# The distance to the site's neighbours and change in volume per atom of point defects in crystals that contain silicon

For 14 point defects in crystals that contain silicon, the distance to the site's neighbours and change in volume per atom were calculated with r2SCAN, using the unnamed plane-wave code, and are collected in the table below.

| crystal | crystal structure | defect | mean distance to neighbours (Å) | change in volume (%) |
|---|---|---|---|---|
| SiC | R3m | 14.3% S | 2.3549 | 8.232 |
| Ca3SiO | Imma | 12.5% S | 2.5880 | 4.447 |
| CdSiN2 | Pna2_1 | P-doped, cell of 32 atoms | 2.1608 | 4.274 |
| In2Si2O7 | C2/m | Ge-doped, cell of 44 atoms | 1.9604 | 3.905 |
| Si3Ge5Sn2 | Imm2 | Bi-doped, cell of 30 atoms | 2.7411 | 3.714 |
| TiWSi3C5 | P3m1 | B-doped, cell of 40 atoms | 2.0184 | 0.788 |
| CoNi3Si4 | Pm | Al-doped, cell of 32 atoms | 2.4591 | 0.454 |
| Si3Ge2C | Cm | 12.5% As | 2.3940 | 0.258 |
| Si | diamond | Au-doped, cell of 54 atoms | 2.4113 | 0.216 |
| Zr2TaSiC4 | P3m1 | P-doped, cell of 32 atoms | 1.9502 | -0.113 |
| Si3GeSn | R3m | P-doped, cell of 30 atoms | 2.4413 | -0.207 |
| CoNiPt2Si4 | Pm | Fe-doped, cell of 32 atoms | 2.5115 | -0.243 |
| Y2Si2O7 | P2_1/m | B-doped, cell of 44 atoms | 1.4749 | -1.044 |
| CoSi | P2_13 | 25% Be | 2.4858 | -2.391 |

Of the crystals in the table, Bi-doped Si3Ge5Sn2 has the largest distance to the site's neighbours (2.7411 Å) and B-doped Y2Si2O7 has the smallest distance to the site's neighbours (1.4749 Å). No clear connection between the change in volume per atom and the distance to the site's neighbours can be read from this table. If we take only the 3 crystals that contain oxygen, the mean distance to the site's neighbours is 2.0078 Å. The crystals outside this group give a mean of 2.3571 Å.